Below are band gap and effective hole mass for 18 crystals that contain oxygen. These are calculated values, obtained with r2SCAN+D3(BJ) in VASP 6.6.1. The mean atomic mass needs no calculation. It is fixed by the formula.

```
crystal,structure,band gap (eV),hole mass (mₑ),mean atomic mass (u)
Si3GeO8,P3,5.39,1.9,23.7
K3NaSe2O6,P-3,4.82,2.1,32.9
Sb2O3,Fd-3m,3.40,2.1,58.3
ZrHfMo4O16,C2/m,3.37,2.2,41.3
SO2,P4_12_12,3.02,2.3,21.4
SO2,Aea2,2.86,1.8,21.4
NbCl3O,P4_2/mnm,2.77,1.9,43.1
RuO4,P-43n,2.59,3.6,33.0
BaPb3O4,Pm,2.33,1.0,102.9
Hg2SO4,P2/c,2.32,0.5,71.0
Cd2SO4,P2/c,2.05,0.5,45.8
BaSrTl4O4,P2/m,1.71,0.6,110.6
SnO,Cmce,1.64,0.7,67.4
CuSnH12N2O6,P-1,1.64,2.6,14.5
CuAs2O4,P4_2/mbc,1.56,2.5,39.6
Sc2CdSnO6,P-3m1,0.85,1.9,41.7
ZnSn3O4,Pmm2,0.58,0.5,60.7
MgSn3O4,Pmm2,0.57,0.6,55.6
```

The mean atomic mass and the effective hole mass tend to move in opposite directions in this table. ZrHfMo4O16 and SO2 (Aea2) go against this tendency. ZrHfMo4O16 has the higher mean atomic mass of the two (41.3 u against 21.4 u). Yet its effective hole mass is larger: 2.2 mₑ against 1.8 mₑ. Compare K3NaSe2O6 (mean atomic mass 32.9 u, effective hole mass 2.1 mₑ) with RuO4 (mean atomic mass 33.0 u, effective hole mass 3.6 mₑ). The mean atomic masses are close, the effective hole masses clearly differ.